Below are 9 crystals of space group Pm with their shear modulus, formation energy and bulk modulus. All values were calculated in UPET at the PET-OMat-S level.

\begin{tabular}{lrrr}
\hline
crystal & shear modulus (GPa) & formation energy (eV/atom) & bulk modulus (GPa) \\
\hline
CrMo3CN3 & 180.7 & -0.410 & 342 \\
Ta2WCN2 & 161.5 & -0.622 & 311 \\
Mn3CoB4 & 158.2 & -0.459 & 248 \\
Ta5Nb3C2N2 & 100.0 & -0.717 & 233 \\
YAl2InN4 & 64.5 & -1.009 & 138 \\
Ni3PtGe4 & 47.2 & -0.331 & 132 \\
Cu3AgAs4S4 & 22.9 & -0.145 & 61 \\
Ga3In3SbP5 & 33.5 & -0.237 & 59 \\
Al3Ga4InSb4As4 & 30.4 & -0.223 & 51 \\
\hline
\end{tabular}

The formation energy broadly runs against the shear modulus: a higher shear modulus usually comes with a lower formation energy. Against the trend, CrMo3CN3 has a formation energy of -0.410 eV/atom, higher than the -1.009 eV/atom of YAl2InN4, even though its shear modulus of 180.7 GPa is higher than the 64.5 GPa of YAl2InN4. The 4 crystals that contain nitrogen have a mean formation energy of -0.690 eV/atom, the others one of -0.279 eV/atom. Range of formation energy: from -1.009 eV/atom for YAl2InN4 up to -0.145 eV/atom for Cu3AgAs4S4.